**Crystals that contain selenium: shear modulus, maximum zone-centre phonon frequency without LO shift and minimum optical phonon frequency**

The table below lists the shear modulus, maximum zone-centre phonon frequency without LO shift and minimum optical phonon frequency of 9 crystals that contain selenium, all calculated with PET-OMAD-S in UPET.

```json
[
  {"crystal": "Li6WSiSe8", "structure": "P-42m", "shear modulus (GPa)": 2.9, "max. phonon at Γ, no LO shift (cm⁻¹)": 451, "min. optical phonon at Γ (cm⁻¹)": 11.90},
  {"crystal": "MgCd3Te2Se2", "structure": "Pm", "shear modulus (GPa)": 13.2, "max. phonon at Γ, no LO shift (cm⁻¹)": 284, "min. optical phonon at Γ (cm⁻¹)": 27.05},
  {"crystal": "RbInSe2", "structure": "R-3m", "shear modulus (GPa)": 17.7, "max. phonon at Γ, no LO shift (cm⁻¹)": 184, "min. optical phonon at Γ (cm⁻¹)": 63.95},
  {"crystal": "SnPb4Te2Se3", "structure": "Cm", "shear modulus (GPa)": 19.8, "max. phonon at Γ, no LO shift (cm⁻¹)": 146, "min. optical phonon at Γ (cm⁻¹)": 26.57},
  {"crystal": "Pb2TeSe", "structure": "P4/mmm", "shear modulus (GPa)": 20.9, "max. phonon at Γ, no LO shift (cm⁻¹)": 83, "min. optical phonon at Γ (cm⁻¹)": -34.92},
  {"crystal": "Zn7HgTe2Se6", "structure": "Amm2", "shear modulus (GPa)": 24.0, "max. phonon at Γ, no LO shift (cm⁻¹)": 224, "min. optical phonon at Γ (cm⁻¹)": 25.40},
  {"crystal": "Cd6Sn2TeSe7", "structure": "Pm", "shear modulus (GPa)": 25.7, "max. phonon at Γ, no LO shift (cm⁻¹)": 154, "min. optical phonon at Γ (cm⁻¹)": 31.68},
  {"crystal": "MgPb3Se2S2", "structure": "Cm", "shear modulus (GPa)": 25.9, "max. phonon at Γ, no LO shift (cm⁻¹)": 212, "min. optical phonon at Γ (cm⁻¹)": 44.46},
  {"crystal": "Zn5SeS4", "structure": "R3m", "shear modulus (GPa)": 32.9, "max. phonon at Γ, no LO shift (cm⁻¹)": 337, "min. optical phonon at Γ (cm⁻¹)": 43.48}
]
```

Knowing the maximum zone-centre phonon frequency without LO shift of a crystal here tells us little about its shear modulus. The highest maximum zone-centre phonon frequency without LO shift belongs to Li6WSiSe8 (451 cm⁻¹). The lowest maximum zone-centre phonon frequency without LO shift belongs to Pb2TeSe (83 cm⁻¹). When a phonon frequency in this table has a minus sign, it is an imaginary frequency. That is a sign that the structure, as given, is not stable.